### Crystals that contain tantalum: minimum direct gaps

The table lists the minimum direct gaps of 19 crystals that contain tantalum, calculated with PBEsol in VASP. The geometries come from an earlier relaxation with PBE. Unlike the other columns, the mean atomic mass is fixed by the formula.

```
crystal,structure,mean atomic mass (u),minimum direct gap (eV)
LiTaO3,R-3,47.18,4.4
LiTa2HO6,R3,46.58,3.6
MgZrTa2O8,Cm,50.45,3.3
TaAlO4,P-4m2,45.32,2.9
ScTaPb2O6,Amm2,73.63,2.8
ScTaO4,P-4m2,48.32,2.8
Ta2O5,Pmmn,63.13,2.8
YTaO4,P-4m2,55.64,2.7
Ta2O5,Cmmm,63.13,2.7
K2TaNbO6,P4/mmm,44.80,1.9
Sr2TaSbO6,I4/m,57.39,1.8
K2TaAsO6,Fm-3m,43.01,1.7
Ca2TaSbO6,I4/m,47.89,1.6
Na3TaSe4,I-43m,70.73,1.6
TaSbP4O10,Pc,36.66,1.6
Ta2NbVO10,Pm,47.55,1.5
Li2TaVO6,R-3,34.18,1.5
LaTa2AgO7,I-4m2,65.52,1.4
TaNbO5,I4mm,50.55,1.2
```

The minimum direct gap is largest for LiTaO3, at 4.4 eV, and smallest for TaNbO5, at 1.2 eV. Sorting by mean atomic mass gives no clear order in minimum direct gap.